## A table of Debye temperature, volume per atom, Poisson's ratio and longitudinal speed of sound for crystals that contain cobalt

We worked through 18 crystals that contain cobalt in UPET, computing the Debye temperature, volume per atom, Poisson's ratio and longitudinal speed of sound of each with PET-OMat-S, and the results went into the table below.

```
crystal	elastic Debye temperature (K)	volume per atom (Å³)	Poisson's ratio	longitudinal speed of sound (km/s)
Nb2Co3Ru3 (P-4m2)	440.04	13.56	0.306	5.967
MnCo3 (Cu3Au type)	585.83	10.33	0.050	5.720
Co3Ni2Ru3 (Pmm2)	492.70	11.77	0.255	5.906
Fe5CoSe6 (P-3m1)	216.78	16.44	0.406	4.101
VGaCo2 (Pm-3m)	476.84	12.12	0.281	5.979
Mn3CoB4 (Pm)	792.00	8.21	0.237	8.248
Al7Co (P2/m)	365.65	15.15	0.377	6.057
TiCo8W3 (P3m1)	416.98	12.06	0.298	5.359
AlCoNi2 (R3m)	475.02	11.54	0.297	6.013
Al2CoNi (Pmm2)	481.47	12.40	0.305	6.318
FeCo3Si3Ge (R3)	562.95	11.28	0.272	6.805
LuCo3P2 (P6/mmm)	442.59	12.85	0.287	5.716
AlGa4Co5 (P4/mmm)	410.53	11.90	0.330	5.568
CoNi2Cu2Rh (Pmm2)	402.48	11.78	0.325	5.391
Al4CoNiRu2 (R-3m)	556.33	12.69	0.256	6.850
Co3NiSi3Ge (Pm)	496.68	12.23	0.301	6.447
AlCo5Ag6 (P3m1)	267.68	14.87	0.363	4.235
Ta2CoNiSi2 (R3m)	410.76	14.97	0.296	5.662
```

- When we lined up Poisson's ratio against Debye temperature, the crystals with a higher Poisson's ratio mostly had a lower Debye temperature, though not in every case.
- Al2CoNi and Ta2CoNiSi2 were among the cases that broke the trend. With 0.305, Al2CoNi had a Poisson's ratio that was higher than the 0.296 of Ta2CoNiSi2, and still its Debye temperature of 481.47 K was higher than the 410.76 K of Ta2CoNiSi2.
- Looking down the Poisson's ratio column, Fe5CoSe6 came out on top with 0.406, while MnCo3 was at the other end with 0.050.